# Project table of crystals of space group Cmcm that contain selenium with lattice parameter c, band gap and volume per atom

Below are calculated lattice parameter c, band gap and volume per atom for 6 crystals of space group Cmcm that contain selenium. The method throughout is r2SCAN+rVV10, and the code is the unnamed code.

```json
[
  {"crystal": "PbSe", "c (Å)": 4.4308, "band gap (eV)": 1.16, "volume per atom (Å³)": 28.4},
  {"crystal": "MoSe3", "c (Å)": 4.8891, "band gap (eV)": 0.00, "volume per atom (Å³)": 24.2},
  {"crystal": "SrCuSeO", "c (Å)": 4.2411, "band gap (eV)": 0.00, "volume per atom (Å³)": 20.0},
  {"crystal": "WSe3", "c (Å)": 4.8985, "band gap (eV)": 0.00, "volume per atom (Å³)": 24.5},
  {"crystal": "YBiSeO2", "c (Å)": 5.4352, "band gap (eV)": 1.94, "volume per atom (Å³)": 17.7},
  {"crystal": "Pb3SeO6", "c (Å)": 5.8841, "band gap (eV)": 2.43, "volume per atom (Å³)": 18.7}
]
```

Where the band gap is larger, the lattice parameter c is usually larger too. For PbSe and WSe3 the rule breaks down. The band gap is 1.16 eV for PbSe and 0.00 eV for WSe3, while the lattice parameter c is 4.4308 Å for PbSe and 4.8985 Å for WSe3, so the lattice parameter c of PbSe is smaller. The lattice parameter c ranges from 4.2411 Å for SrCuSeO up to 5.8841 Å for Pb3SeO6.